The table lists ionisation energy and minimum direct gap for 9 sheets that contain sulfur, calculated with PBEsol in GPAW. Prior to these calculations, all structures were relaxed with r2SCAN+D3(BJ).

| crystal | form | ionisation energy (eV) | minimum direct gap (eV) |
|---|---|---|---|
| HfS2 | 2 layers | 6.4 | 1.9 |
| Pt2SnSe4S2 | single layer | 6.0 | 1.8 |
| MoS2 | single layer | 6.0 | 1.7 |
| Hf3SeS5 | 3 layers | 6.2 | 1.5 |
| InS | 2 layers | 6.1 | 1.4 |
| HfS3 | 3 layers | 5.9 | 1.0 |
| TiSn2S6 | 2 layers | 6.4 | 0.9 |
| HfSeS | 3 layers | 5.8 | 0.6 |
| HfTiS4 | 2 layers | 6.1 | 0.3 |

Minimum direct gap ranges from 0.3 eV for HfTiS4 to 1.9 eV for HfS2. Ionisation energy and minimum direct gap do not follow each other in any evident way here.